**Calculated values of ionisation energy, band gap and electron affinity for films that contain magnesium**

Here we gather the calculated ionisation energy, band gap and electron affinity of 7 films that contain magnesium. Every value was obtained with HSE06@PBE using GPAW 26.7.0. The structures used here were not relaxed with the same method but had been relaxed beforehand with PBEsol.

```
crystal           crystal structure    film  ionisation energy (eV)  band gap (eV)  electron affinity (eV)
MgCd2Te3(010)                  Imm2   6.9 Å                    5.98          2.496                   3.484
MgTe(10-10)                wurtzite  15.8 Å                    6.34          3.249                   3.087
MgZn2CdS4(11-20)               P3m1   9.8 Å                    6.72          3.365                   3.356
Mg3Se2S(100)                  I-4m2   6.2 Å                    6.53          3.564                   2.961
MgZn3S4(11-20)                 P3m1   5.7 Å                    7.01          4.047                   2.959
Mg3H2Cl4(100)                I4/mmm   3.6 Å                    8.37          5.438                   2.933
MgF2(100)                    rutile   4.6 Å                   11.26          8.671                   2.592
```

MgF2(100) stands out with an ionisation energy of 11.26 eV, the highest in the table, while the ionisation energy of MgCd2Te3(010), at 5.98 eV, is the lowest. On the whole, the ionisation energy and the band gap rise together: where the ionisation energy is higher, the band gap is mostly larger too, with some exceptions. A counterexample is provided by MgZn2CdS4(11-20), whose ionisation energy of 6.72 eV is higher than the 6.53 eV of Mg3Se2S(100), while its band gap (3.365 eV) is nevertheless smaller than the 3.564 eV of Mg3Se2S(100).